# How crystals with the half-Heusler structure compare: mean nearest-neighbour distance and elastic constant C44

Here are 14 crystals with the half-Heusler structure with their mean nearest-neighbour distance and elastic constant C44. None of these numbers were measured. They come from PBEsol calculations run in Quantum ESPRESSO.

```
crystal,mean nearest-neighbour distance (Å),C44 (GPa)
HfIrAs,2.633,70.6
ScAuGe,2.681,61.0
NaSrAs,3.092,15.0
ScPdP,2.565,63.2
NaSrSb,3.274,13.5
NbRuAs,2.556,82.4
HfNiPb,2.655,66.4
ScAuSn,2.778,61.2
LiAlSn,2.762,39.7
ZrGaAu,2.695,65.6
NaSrP,3.021,16.2
LiTlC,2.390,45.6
ScNiBi,2.671,56.3
NbRuP,2.506,90.8
```

The elastic constant C44 ranges from 13.5 GPa for NaSrSb up to 90.8 GPa for NbRuP. Crystals with a larger mean nearest-neighbour distance mostly have a lower elastic constant C44. The rule is not strict, though. Not every crystal fits. HfNiPb has a larger mean nearest-neighbour distance than LiTlC, 2.655 Å against 2.390 Å. Yet its elastic constant C44 is higher, 66.4 GPa against 45.6 GPa. Split the table in two. The 3 crystals that contain sodium average 14.9 GPa in elastic constant C44, the rest 63.9 GPa.